Calculations with LDA in Elk give the band gaps of the 8 crystals of space group P-3m1 listed in the table below. The crystal structures had been relaxed beforehand with another method, r2SCAN+D3(BJ). Unlike the other columns, the mean atomic mass is not calculated but follows from the formula alone.

```
crystal     mean atomic mass (u)  band gap (eV)
ZrHfTe2Se2                 113.8            0.0
NbMoSe4                     84.1            0.0
HfSnSe4                    102.2            0.3
MoTeSe                     100.8            0.4
Sn3Se4S2                    81.8            0.5
BeTe                        68.3            1.9
BeSe                        44.0            2.8
BeS                         20.5            3.3
```

The mean atomic mass tends to run against the band gap. Crystals whose band gap is larger mostly show a lower mean atomic mass, though not in every case. The tendency does not hold for HfSnSe4 and NbMoSe4. Here the crystal with the larger band gap, HfSnSe4 (0.3 eV against 0.0 eV), has the higher mean atomic mass: 102.2 u against 84.1 u. Along the series BeS 3.3 eV, BeSe 2.8 eV, BeTe 1.9 eV, in which a single element moves down its group, the band gap goes down with every step.